### Sheets that contain oxygen: energy above the bulk, band gap and ionisation energy

Calculated values of the energy above the bulk, band gap and ionisation energy for 9 sheets that contain oxygen are collected in the table. The calculations used PBE+D3(BJ) in Quantum ESPRESSO 7.5.

```
crystal           form  energy above the bulk (J/m²)  band gap (eV)  ionisation energy (eV)
Tl2O          4 layers                          0.41            0.8                    4.59
Li2TeO3       2 layers                          0.44            3.3                    5.41
AgNO2         3 layers                          0.38            0.7                    6.42
Hg3B2O6   single layer                          0.35            3.5                    6.51
Si3As2O9      2 layers                          0.47            5.1                    6.57
CuAuO4F2      2 layers                          0.28            1.1                    7.00
AlClO         3 layers                          0.24            5.8                    7.87
IO3       single layer                          0.31            2.0                    8.05
LiIO4         4 layers                          0.34            1.8                    8.42
```

A higher energy above the bulk mostly goes with a lower ionisation energy in this table. Si3As2O9 goes against this tendency. Its energy above the bulk is higher than that of Tl2O (0.47 J/m² against 0.41 J/m²), yet its ionisation energy, 6.57 eV, is higher than the 4.59 eV of Tl2O. Of all the crystals listed, LiIO4 has the highest ionisation energy (8.42 eV) and Tl2O the lowest (4.59 eV).